For 11 carbon interstitials, the defect formation energy, density of states near the Fermi level and maximum shift of a host atom were calculated with PBEsol using the unnamed code, and the results are collected below.

```json
[
  {"crystal": "Hf2InN", "crystal structure": "P6_3/mmc", "defect": "C interstitial, cell of 33 atoms", "defect formation energy (eV)": 1.722, "DOS within 0.4 eV of the Fermi level (states/eV per atom)": 0.334, "max. shift of a host atom (Å)": 2.2},
  {"crystal": "TaC", "crystal structure": "rock salt", "defect": "C interstitial, cell of 33 atoms", "defect formation energy (eV)": 6.818, "DOS within 0.4 eV of the Fermi level (states/eV per atom)": 0.292, "max. shift of a host atom (Å)": 0.3},
  {"crystal": "NiPdSi4", "crystal structure": "R-3m", "defect": "C interstitial, cell of 25 atoms", "defect formation energy (eV)": 2.585, "DOS within 0.4 eV of the Fermi level (states/eV per atom)": 0.293, "max. shift of a host atom (Å)": 0.5},
  {"crystal": "Ta2BP", "crystal structure": "R-3m", "defect": "C interstitial, cell of 29 atoms", "defect formation energy (eV)": 2.789, "DOS within 0.4 eV of the Fermi level (states/eV per atom)": 0.350, "max. shift of a host atom (Å)": 0.8},
  {"crystal": "IrMo", "crystal structure": "R-3m", "defect": "C interstitial, cell of 33 atoms", "defect formation energy (eV)": 0.756, "DOS within 0.4 eV of the Fermi level (states/eV per atom)": 0.824, "max. shift of a host atom (Å)": 0.1},
  {"crystal": "HfTiCN", "crystal structure": "R-3m", "defect": "C interstitial, cell of 33 atoms", "defect formation energy (eV)": 4.881, "DOS within 0.4 eV of the Fermi level (states/eV per atom)": 0.311, "max. shift of a host atom (Å)": 0.7},
  {"crystal": "WMo8", "crystal structure": "I4/mmm", "defect": "C interstitial, cell of 28 atoms", "defect formation energy (eV)": 1.683, "DOS within 0.4 eV of the Fermi level (states/eV per atom)": 0.678, "max. shift of a host atom (Å)": 0.4},
  {"crystal": "SrGa2Au2", "crystal structure": "P4/nmm", "defect": "C interstitial, cell of 31 atoms", "defect formation energy (eV)": 2.798, "DOS within 0.4 eV of the Fermi level (states/eV per atom)": 0.392, "max. shift of a host atom (Å)": 0.5},
  {"crystal": "Ti2SnC", "crystal structure": "P6_3/mmc", "defect": "C interstitial, +1.6% biaxial strain in the (0001) plane, cell of 33 atoms", "defect formation energy (eV)": 2.547, "DOS within 0.4 eV of the Fermi level (states/eV per atom)": 0.505, "max. shift of a host atom (Å)": 0.7},
  {"crystal": "Li", "crystal structure": "fcc", "defect": "C interstitial, cell of 37 atoms", "defect formation energy (eV)": 1.856, "DOS within 0.4 eV of the Fermi level (states/eV per atom)": 0.462, "max. shift of a host atom (Å)": 0.1},
  {"crystal": "ZrTiSiGe", "crystal structure": "Pm", "defect": "C interstitial, cell of 33 atoms", "defect formation energy (eV)": 1.668, "DOS within 0.4 eV of the Fermi level (states/eV per atom)": 0.397, "max. shift of a host atom (Å)": 0.2}
]
```

In general, where the defect formation energy is higher, the density of states near the Fermi level is lower, with some exceptions. It does not hold for the C interstitial in SrGa2Au2 and the C interstitial in Hf2InN. Here the crystal with the higher defect formation energy, the C interstitial in SrGa2Au2 (2.798 eV against 1.722 eV), is also the one whose density of states near the Fermi level is higher (0.392 states/eV per atom against 0.334 states/eV per atom). The same break in the trend shows up for the C interstitial in Ti2SnC and the C interstitial in ZrTiSiGe. Although the C interstitial in Ti2SnC has the higher defect formation energy of the two (2.547 eV versus 1.668 eV), its density of states near the Fermi level (0.505 states/eV per atom) is higher than that of the C interstitial in ZrTiSiGe (0.397 states/eV per atom).

The defect energies are for neutral defects and for atoms exchanged with the pure elements.